Calculated substitution energy and change in volume per atom of titanium-doped crystals

The substitution energy and change in volume per atom given here for 11 titanium-doped crystals come from MACE-MPA-0 calculations in MACE.

```
crystal    crystal structure                      defect  substitution energy (eV)  change in volume (%)
V3B2                  P4/mbm  Ti-doped, cell of 30 atoms                     -0.02                  0.74
GaP                 wurtzite  Ti-doped, cell of 36 atoms                      0.22                  0.32
ScTaMo4                F-43m  Ti-doped, cell of 24 atoms                      0.07                 -0.04
ZrHf3O8                I-42m  Ti-doped, cell of 24 atoms                      1.64                 -0.39
Ta3Nb2C5                R-3m  Ti-doped, cell of 40 atoms                     -0.98                 -0.61
Al5Ag                   P2/m  Ti-doped, cell of 36 atoms                     -1.11                 -0.64
Hf5GaSn3            P6_3/mcm  Ti-doped, cell of 36 atoms                      0.03                 -0.66
GaIn3P4                 Amm2  Ti-doped, cell of 32 atoms                     -0.21                 -1.04
ZrHf2CN2                P3m1  Ti-doped, cell of 24 atoms                      0.45                 -1.27
Ba2LaNbO6               C2/m  Ti-doped, cell of 40 atoms                      0.11                 -1.37
SrBi2O6                P-31m  Ti-doped, cell of 27 atoms                     -5.41                 -3.51
```

The change in volume per atom and the substitution energy show no clear relation in this table.

Defect energies are for neutral defects, with atoms exchanged with the pure elements.